**Crystals of space group Cm that contain selenium: computed band gaps**

Using VASP with LDA, the band gaps were calculated for 10 crystals of space group Cm that contain selenium, and the table below gives the values. Relaxed structures were taken from a prior step with rVV10. Unlike the other columns, the mean atomic mass is not calculated but follows directly from the formula.

| crystal | mean atomic mass (u) | band gap (eV) |
|---|---|---|
| MoSnSe2S2 | 72.8 | 0.00 |
| WSnSe2S2 | 87.4 | 0.00 |
| ReSnSe2S2 | 87.8 | 0.00 |
| HfVPd3Se10 | 89.2 | 0.00 |
| Ge3Sn3Te3SeS2 | 91.7 | 0.47 |
| Ge5Sn2PbTe2Se6 | 96.0 | 0.62 |
| WPbSe2S2 | 102.2 | 0.00 |
| Ge3Sn2Pb3Te2Se6 | 112.9 | 0.69 |
| Sn3Pb3Te3SeS2 | 125.3 | 0.24 |
| GeSn2Pb5Te2Se6 | 129.7 | 0.66 |

Taken on their own, the 4 crystals that contain germanium give a mean band gap of 0.61 eV, against 0.04 eV for the rest. On the whole, a higher mean atomic mass goes with a larger band gap in this table. An exception to the tendency is found in WPbSe2S2 and Ge3Sn3Te3SeS2, where the mean atomic mass is higher for WPbSe2S2 (102.2 u versus 91.7 u) while the band gap of WPbSe2S2 is smaller (0.00 eV versus 0.47 eV). Further, the band gap of Sn3Pb3Te3SeS2 (0.24 eV) is smaller than that of Ge5Sn2PbTe2Se6 (0.62 eV), even though Sn3Pb3Te3SeS2 has the higher mean atomic mass of the two, with 125.3 u against 96.0 u.

Band gaps calculated with LDA are usually smaller than measured ones.